Crystals that contain oxygen: mean nearest-neighbour distance, density of states near the Fermi level and formation energy

We calculated the mean nearest-neighbour distance, density of states near the Fermi level and formation energy of 10 crystals that contain oxygen. The method was r2SCAN, and the runs were done in the unnamed code.

```
crystal             structure  mean nearest-neighbour distance (Å)  DOS within 0.2 eV of the Fermi level (states/eV per atom)  formation energy (eV/atom)
SrHfTi2O6              P4/mmm                                 2.06                                                       0.46                      −2.965
Sr2TiMoO6               Fm-3m                                 2.13                                                       0.33                      −3.035
KLaNb2O6               P4/mmm                                 2.17                                                       0.29                      −2.991
BaSrNb2O6              P4/mmm                                 2.20                                                       0.26                      −3.104
SrCaNb2O6               Fm-3m                                 2.18                                                       0.24                      −3.032
LiWO3        cubic perovskite                                 2.09                                                       0.20                      −2.191
ZnIn2PbO6               P-6m2                                 2.07                                                       0.17                      −1.357
KScCuO3                  Imm2                                 1.99                                                       0.16                      −1.949
LiO                  P4_2/mmc                                 1.90                                                       0.14                      −1.152
Zn3Ge2As2O2            I4/mmm                                 2.34                                                       0.06                      −0.333
```

The density of states near the Fermi level and the formation energy tend to go opposite ways. A higher density of states near the Fermi level usually comes with a lower formation energy. There can be exceptions. SrHfTi2O6 and BaSrNb2O6 break the pattern. The density of states near the Fermi level of SrHfTi2O6 is higher: 0.46 states/eV per atom against 0.26 states/eV per atom. But its formation energy is higher: −2.965 eV/atom against −3.104 eV/atom. 4 of the crystals contain strontium. Their average density of states near the Fermi level comes to 0.32 states/eV per atom. The other crystals average 0.17 states/eV per atom.